Calculated mean nearest-neighbour distance and density of crystals that contain indium

I calculated the mean nearest-neighbour distance and density of 9 crystals that contain indium with PET-OMat-S, using UPET, and put the results in the table below. The average atomic mass is fixed by the formula, so it doesn't depend on the calculations.

| crystal | structure | mean atomic mass (u) | mean nearest-neighbour distance (Å) | density (g/cm³) |
|---|---|---|---|---|
| InAuPd2 | Heusler | 131.2 | 2.8161 | 12.67 |
| InPd | WC type | 110.6 | 2.8011 | 9.77 |
| LaInPtSi2 | Pmm2 | 101.0 | 2.6648 | 8.16 |
| InAuTeS | I2_12_12_1 | 117.9 | 2.6040 | 6.67 |
| InAgS2 | R-3m | 71.7 | 2.7066 | 5.86 |
| In2HgSe4 | I-4 | 106.6 | 2.6534 | 5.78 |
| GaIn3Se4 | I-42m | 91.3 | 2.7115 | 5.43 |
| Ga3In3As5N | Pm | 78.5 | 2.3663 | 5.42 |
| GaIn4Sb2As3 | R3m | 99.7 | 2.6735 | 5.33 |

In general, the mean atomic mass and the density go up together here. Where the mean atomic mass is higher, the density tends to be higher too. It doesn't hold for every pair. For GaIn4Sb2As3 I get a mean atomic mass of 99.7 u and a density of 5.33 g/cm³, for InAgS2 a mean atomic mass of 71.7 u and a density of 5.86 g/cm³, so GaIn4Sb2As3 has the higher mean atomic mass but its density is lower. The density of GaIn4Sb2As3 is lower than that of InAgS2 despite its heavier atoms, simply because the volume per atom of GaIn4Sb2As3 is 31.059 Å³, against 20.319 Å³ for InAgS2.